Listed below are 13 crystals of three elements with their longitudinal speed of sound, shear modulus and Debye temperature, all calculated with PBEsol in VASP 6.6.1.

| crystal | structure | longitudinal speed of sound (km/s) | shear modulus (GPa) | elastic Debye temperature (K) |
|---|---|---|---|---|
| B8P7N | P3m1 | 11.579 | 170.5 | 1105 |
| Mg3Zn2O5 | C2/m | 7.795 | 99.3 | 694 |
| ZrMoN | P3m1 | 6.829 | 113.9 | 520 |
| Ga2PN | R3m | 6.166 | 56.9 | 452 |
| ScTaFe2 | Heusler | 5.607 | 89.8 | 413 |
| NbWMo2 | Cmmm | 5.872 | 117.3 | 410 |
| Al4CuPt | P4/mmm | 5.379 | 45.3 | 356 |
| CsMnH3 | cubic perovskite | 4.217 | 30.4 | 353 |
| BaLi2S2 | P-3m1 | 4.887 | 27.0 | 339 |
| NbCo2Ag | Pm-3m | 5.227 | 56.2 | 338 |
| Mg2SeS | P3m1 | 5.205 | 16.3 | 281 |
| AlInS2 | Pmn2_1 | 3.931 | 22.3 | 281 |
| InNiAg | P3m1 | 4.021 | 24.8 | 213 |

At 11.579 km/s, the longitudinal speed of sound of B8P7N is the highest listed. AlInS2 sits at the other end with 3.931 km/s. As a rule, though not always, the entries with a higher Debye temperature also show a higher longitudinal speed of sound. For CsMnH3 (Debye temperature 353 K, longitudinal speed of sound 4.217 km/s) and NbCo2Ag (Debye temperature 338 K, longitudinal speed of sound 5.227 km/s), the tendency fails: the higher Debye temperature belongs to CsMnH3, yet its longitudinal speed of sound is lower.